The table below collects the mean nearest-neighbour distance and density for 15 crystals that contain tellurium, computed with PBEsol in the unnamed code. One column doesn't come from the calculations at all. The mean atomic mass follows directly from each formula.

\begin{tabular}{lrrrr}
\hline
crystal & structure & mean atomic mass (u) & mean nearest-neighbour distance (Å) & density (g/cm³) \\
\hline
Sr2MgTeO6 & P4/mmm & 42.3 & 2.10 & 5.543 \\
WTeO6 & Pmma & 50.9 & 1.89 & 6.219 \\
Mg4TeSe2S & P3m1 & 51.9 & 2.55 & 3.210 \\
TiGeTeO2 & I4mm & 56.0 & 2.23 & 6.082 \\
CdCu2SnTeS3 & Cm & 72.7 & 2.37 & 5.333 \\
Mg2Zn3Te5 & R3m & 88.3 & 2.67 & 4.890 \\
CeTeO & half-Heusler & 94.6 & 2.87 & 6.466 \\
Zn5PbTe3Se3 & P3m1 & 96.2 & 2.55 & 5.891 \\
AlAgTe2 & Pm & 97.5 & 2.70 & 6.012 \\
Ge2SnTe2Se & P1 & 99.7 & 2.74 & 6.211 \\
LiNb2AgTe6 & C2/m & 106.6 & 2.78 & 7.201 \\
Zn2Hg2TeSe3 & Pm & 112.1 & 2.54 & 6.941 \\
SrSnTe3 & P6\_3/mmc & 117.8 & 3.14 & 5.967 \\
SnPbTeS & R3m & 121.4 & 2.97 & 7.154 \\
ZnPb3Te4 & P-43m & 149.7 & 2.83 & 6.028 \\
\hline
\end{tabular}

If we look down the mean nearest-neighbour distance column, SrSnTe3 has the largest mean nearest-neighbour distance, 3.14 Å, while WTeO6 has the smallest mean nearest-neighbour distance, 1.89 Å. There's a trend here: go to a larger mean nearest-neighbour distance and the mean atomic mass tends to be higher too. Take CeTeO and Zn2Hg2TeSe3, though. The mean nearest-neighbour distance of CeTeO is larger, 2.87 Å to 2.54 Å, but its mean atomic mass, at 94.6 u, is lower than the 112.1 u of Zn2Hg2TeSe3. Look at CeTeO and ZnPb3Te4. Their mean nearest-neighbour distance is nearly the same (2.87 Å, 2.83 Å), but the mean atomic mass is not: 94.6 u for CeTeO, 149.7 u for ZnPb3Te4.

These are calculations, so they do not show whether every crystal here can be made. A few exist only on paper.